Listed are 15 films with (100) faces that contain selenium with their electron affinity and surface energy, as calculated with PBEsol in VASP.

| crystal | crystal structure | film | electron affinity (eV) | surface energy (J/m²) |
|---|---|---|---|---|
| Zn5Te2Se3(100) | Imm2 | 4.1 Å | 3.204 | 0.299 |
| Mg2HgTe2Se(100) | Imm2 | 6.7 Å | 3.836 | 0.322 |
| Cd2TeSe(100) | Pmn2_1 | 6.7 Å | 3.872 | 0.272 |
| Pb5TeSe4(100) | C2/m | 12.6 Å | 3.971 | 0.444 |
| Zn4CdSe5(100) | I-4m2 | 8.1 Å | 3.975 | 0.379 |
| MgCdSe2(100) | Pmn2_1 | 8.5 Å | 4.037 | 0.412 |
| Te2Se(100) | C2 | 7.2 Å | 4.069 | 0.214 |
| Ag2Se(100) | Cmcm | 6.9 Å | 4.110 | 0.382 |
| ZnHg2Te2Se(100) | Imm2 | 6.6 Å | 4.261 | 0.232 |
| BiSbSe3(100) | Pnma | 11.6 Å | 4.337 | 0.127 |
| Zn5Se2S3(100) | C2 | 13.0 Å | 4.341 | 0.891 |
| Hg3Te2Se(100) | I-4m2 | 6.8 Å | 4.386 | 0.203 |
| OsSbSe(100) | P2_1/c | 11.7 Å | 4.600 | 1.362 |
| Hg3SeS2(100) | I-4m2 | 8.4 Å | 4.790 | 0.206 |
| Te5Se(100) | C2 | 5.9 Å | 5.002 | 0.348 |

No clear link between the surface energy and the electron affinity appears here. OsSbSe(100) has the highest surface energy in the table, 1.362 J/m². The lowest surface energy, 0.127 J/m², belongs to BiSbSe3(100).